**Lattice parameter a and shear modulus of crystals with the rock-salt structure**

Listed below are 11 crystals with the rock-salt structure together with their lattice parameter a and shear modulus. The values come from PET-OMAD-S calculations performed in UPET.

```
crystal   a (Å)  shear modulus (GPa)
PbSe     6.1044                21.63
AlP      5.0271                47.07
CdO      4.6976                48.96
ZrB      4.8651                81.23
CdSe     5.6305                30.33
NaI      6.4094                 8.70
PbO      5.1837                39.38
GeSe     5.5612                32.50
NiSe     4.8970                35.27
SnTe     6.2805                21.71
SnP      5.5107                43.33
```

Among the crystals listed, ZrB has the highest shear modulus, at 81.23 GPa, while NaI has the lowest, at 8.70 GPa. A higher shear modulus usually goes with a smaller lattice parameter a in this table. The trend does not hold for SnP and NiSe. Although the shear modulus of SnP is higher (43.33 GPa compared with 35.27 GPa), its lattice parameter a of 5.5107 Å is larger than the 4.8970 Å of NiSe.